Calculations with PBEsol in VASP were carried out for 12 crystals of space group Pmn2_1. The resulting volume per atom, minimum optical phonon frequency, transverse speed of sound and density are summarized in the table.

| crystal | volume per atom (Å³) | min. optical phonon at Γ (cm⁻¹) | transverse speed of sound (km/s) | density (g/cm³) |
|---|---|---|---|---|
| FeNiSi2 | 11.5 | 141.8 | 4.45 | 6.2 |
| Pb2SeS | 27.1 | 26.6 | 1.93 | 8.0 |
| GaAlN2 | 10.9 | 156.5 | 4.89 | 4.7 |
| NiRuGe2 | 13.9 | 96.0 | 3.11 | 9.1 |
| NiPdSi2 | 13.3 | 110.5 | 3.17 | 6.9 |
| InHO2 | 9.9 | 99.4 | 3.28 | 6.2 |
| TiWO4 | 10.8 | 110.8 | 3.89 | 7.6 |
| OsSnO | 15.5 | 68.0 | 1.91 | 11.6 |
| FeTeS | 16.6 | 126.0 | 3.65 | 7.2 |
| Cd2SeS | 26.5 | 36.0 | 1.77 | 5.3 |
| TiSiO4 | 9.1 | 128.0 | 5.90 | 4.3 |
| RuSbAs | 18.8 | 96.0 | 3.30 | 8.8 |

The transverse speed of sound is highest for TiSiO4 (5.90 km/s) and lowest for Cd2SeS (1.77 km/s). A broad positive relation between transverse speed of sound and minimum optical phonon frequency is seen: the crystals with a higher transverse speed of sound mostly show a higher minimum optical phonon frequency. An exception to this tendency is provided by RuSbAs and NiPdSi2: RuSbAs has the higher transverse speed of sound of the two (3.30 km/s against 3.17 km/s), yet its minimum optical phonon frequency (96.0 cm⁻¹) is lower than that of NiPdSi2 (110.5 cm⁻¹). For the remaining crystals the mean transverse speed of sound is 3.08 km/s, whereas for the 3 crystals that contain silicon it is 4.51 km/s.